We calculated the substitution energy, distance to the site's neighbours and change in volume per atom of 9 zinc-doped crystals with PBE in VASP 6.6.1. The results are collected in the table below.

```
crystal     crystal structure                                                                 defect  substitution energy (eV)  mean distance to neighbours (Å)  change in volume (%)
Al2O3                     R3m                                             Zn-doped, cell of 35 atoms                       6.0                            1.967                 1.961
Al2GaInN4                 I-4                                             Zn-doped, cell of 32 atoms                       4.3                            2.042                 1.035
MgSiN2                 Pna2_1                                             Zn-doped, cell of 32 atoms                       1.6                            2.088                -0.316
Al2PN                    P3m1                                             Zn-doped, cell of 36 atoms                       0.9                            2.271                 0.072
Ga2CuAgSe4                I-4                                             Zn-doped, cell of 32 atoms                       0.0                            2.535                 0.363
GaIn2SbAs2               P3m1                                             Zn-doped, cell of 24 atoms                       0.5                            2.611                -0.521
CaAl2             cubic Laves                                             Zn-doped, cell of 24 atoms                       0.2                            2.816                -0.351
TiAl2                I4_1/amd                                             Zn-doped, cell of 24 atoms                       0.3                            2.819                -0.308
Zr4AlCdC2               P-6m2  Zn-doped, −0.75% biaxial strain in the (0001) plane, cell of 32 atoms                       0.7                            3.170                -0.111
```

In general, the distance to the site's neighbours is smaller where the substitution energy is higher, although there are exceptions. Zn-doped Zr4AlCdC2 and Zn-doped Ga2CuAgSe4 do not follow this tendency. Zn-doped Zr4AlCdC2 has the higher substitution energy (0.7 eV against 0.0 eV), but its distance to the site's neighbours is larger (3.170 Å against 2.535 Å). The highest substitution energy in the table belongs to Zn-doped Al2O3 (6.0 eV), and the lowest to Zn-doped Ga2CuAgSe4 (0.0 eV). All defects here carry no charge. Their energies refer to atoms exchanged with the pure elements.